Using Quantum ESPRESSO 7.5 at the PBEsol level, we obtain the effective electron mass and volume per atom of 6 crystals that contain oxygen, listed in the table.

```
crystal     structure  electron mass (mₑ)  volume per atom (Å³)
Cs2H2SeSO8         Pc                0.85                  16.9
ZrSi2GeO8        P3m1                0.72                  20.7
GaIn3Cu4O8      P-3m1                0.50                  12.9
Ge2CO6           C222                0.49                  13.1
Sr2HfSnO6       Fm-3m                0.35                  13.5
In2O3          P3_121                0.13                  12.1
```

ZrSi2GeO8 has the largest volume per atom in the table (20.7 Å³), and In2O3 has the smallest volume per atom (12.1 Å³). The volume per atom and the effective electron mass tend to move together: where the volume per atom is larger, the effective electron mass is usually larger too. A case that does not fit is the comparison of Sr2HfSnO6 (volume per atom 13.5 Å³, effective electron mass 0.35 mₑ) with GaIn3Cu4O8 (volume per atom 12.9 Å³, effective electron mass 0.50 mₑ), where the larger volume per atom is accompanied by a smaller effective electron mass.